## Calculated elastic constant C44 and transverse speed of sound across crystals of space group I4/m

We computed elastic constant C44 and transverse speed of sound with SevenNet-l3i5 in SevenNet 0.13.0 for 8 crystals of space group I4/m, and the table gives the results. The mean atomic mass in the table is not a calculated result: it follows directly from the chemical formula.

\begin{tabular}{lrrr}
\hline
crystal & C44 (GPa) & transverse speed of sound (km/s) & mean atomic mass (u) \\
\hline
Mg4VO5 & 91.5 & 4.711 & 23 \\
Ti4CrN5 & 91.3 & 4.476 & 31 \\
Zr4CrN5 & 81.1 & 3.655 & 49 \\
Nb4VN5 & 46.5 & 3.199 & 49 \\
CrNi4 & 117.5 & 3.090 & 57 \\
Co2NiPt12 & 110.8 & 2.010 & 168 \\
CoNi2Pt12 & 104.2 & 1.929 & 168 \\
Ba2HfPbO6 & 6.9 & 1.922 & 76 \\
\hline
\end{tabular}

The transverse speed of sound and the mean atomic mass tend to move in opposite directions: where the transverse speed of sound is higher, the mean atomic mass is mostly lower. The tendency does not hold for Co2NiPt12 and Ba2HfPbO6. The transverse speed of sound is 2.010 km/s for Co2NiPt12 and 1.922 km/s for Ba2HfPbO6, while the mean atomic mass is 168 u and 76 u respectively, so the mean atomic mass of Co2NiPt12 is higher.